The following table holds the formation energy and maximum atomic spin moment of 10 crystals that contain nickel. All values come from calculations with PBE in VASP 6.6.1.

```
crystal,formation energy (eV/atom),max. spin moment of an atom (μB)
Zr2NiP2 (P6_3/mmc),-1.32,0.0
Zr9NiRe4 (P6_3/mmc),-0.29,0.0
La2In8Ni (P4/mmm),-0.40,0.0
HfVNiSi2 (I-4m2),-0.50,0.2
LaMg2Ni9 (R-3m),-0.25,0.3
NiIr (Fd-3m),0.03,0.7
Co3NiRu (I4mm),0.20,1.8
Fe3NiPt (P2/c),-0.06,2.7
Fe2Co3Ni2Pd (Pmm2),-0.02,2.8
FeNi9Pt2 (Cmmm),-0.07,2.9
```

Grouping the 3 crystals that contain iron gives a mean maximum atomic spin moment of 2.8 μB. Outside this group the mean is 0.4 μB. The table shows a tendency for the formation energy to increase with the maximum atomic spin moment. A case that does not fit is the comparison of FeNi9Pt2 (maximum atomic spin moment 2.9 μB, formation energy -0.07 eV/atom) with NiIr (maximum atomic spin moment 0.7 μB, formation energy 0.03 eV/atom), where the larger maximum atomic spin moment is accompanied by a lower formation energy.